**Results for crystals of two elements: Debye temperature and minimum direct gap**

Here are the Debye temperature and minimum direct gap of 8 crystals of two elements. None of these values is taken from experiment: each comes from my own rVV10 calculation in the unnamed plane-wave code.

```
crystal	elastic Debye temperature (K)	minimum direct gap (eV)
BN (wurtzite)	1880	8.24
Sc2Se3 (Pnma)	316	0.27
GeTe (rock salt)	273	0.56
SnO (Pnma)	173	2.13
BP (zinc blende)	1064	3.45
GeTe (R3m)	207	0.88
ZrSe2 (Pca2_1)	267	0.85
ZrSe2 (P2_1/c)	253	0.75
```

The Debye temperature and the minimum direct gap do not appear to be related in any clear way here. Among these crystals, the Debye temperature of BN is highest, at 1880 K, while that of SnO is lowest, at 173 K.